This table gathers 8 crystals of space group C2/m and gives the volume per atom, formation energy and density of each, as LDA predicts them in CP2K. Some of these crystals exist only on paper, and calculations of this kind do not reveal which of them can be made.

```
crystal     volume per atom (Å³)  formation energy (eV/atom)  density (g/cm³)
ScAl2Ga2N5                 9.161                      −1.237            5.590
SiGe4SnN8                  9.881                      −0.459            6.594
Ga2O3                     10.391                      −2.126            5.991
Mg6ZnCdSe8                20.160                      −1.003            4.918
GeSn3                     24.134                       0.137            7.375
AsPTe3                    26.146                       0.065            6.207
Pb7TeSe6                  27.736                      −0.488            8.774
InCuI4                    31.766                      −0.687            5.976
```

Between Mg6ZnCdSe8, at 4.918 g/cm³, and Pb7TeSe6, at 8.774 g/cm³, lie the densities of all the other crystals. Crystals with a higher density mostly have a higher formation energy as well.

Compare Ga2O3 with Mg6ZnCdSe8. The density is higher for Ga2O3, 5.991 g/cm³ against 4.918 g/cm³, and still the formation energy of Ga2O3 is lower: −2.126 eV/atom against −1.003 eV/atom. Compare Ga2O3 and InCuI4: almost equal in density (5.991 g/cm³ and 5.976 g/cm³), they part ways in formation energy (−2.126 eV/atom and −0.687 eV/atom).